### Minimum direct gaps of crystals that contain bromine from calculation

The minimum direct gaps shown in the table for 9 crystals that contain bromine are not measured but computed, using WC as implemented in FLEUR MaX-R8.1. It should be kept in mind that the geometries come from a prior relaxation with PBE. While the other values are calculated, the mean atomic mass simply follows from the chemical formula of each crystal.

```
crystal,mean atomic mass (u),minimum direct gap (eV)
Na2CuBr2Cl (P3m1),51,1.29
AgBr (rock salt),94,2.26
CsBr (CsCl type),106,4.13
Rb2SeBr6 (Fm-3m),81,1.99
Rb2PtBr6 (Fm-3m),94,1.26
InBr (CsCl type),97,0.95
NaBiBr2F2 (P4mm),72,1.46
RbBr (CsCl type),83,3.94
Li2CuBr2Cl (P3m1),45,1.69
```

Knowing the minimum direct gap of a crystal in this table tells us little about its mean atomic mass, since the two are not related in any evident way. The two ends of the table in minimum direct gap are CsBr, with 4.13 eV, and InBr, with 0.95 eV, the former having the largest minimum direct gap and the latter the smallest minimum direct gap.

Whether all of these crystals can be made is not something calculations of this kind can show, and a number of them exist only on paper.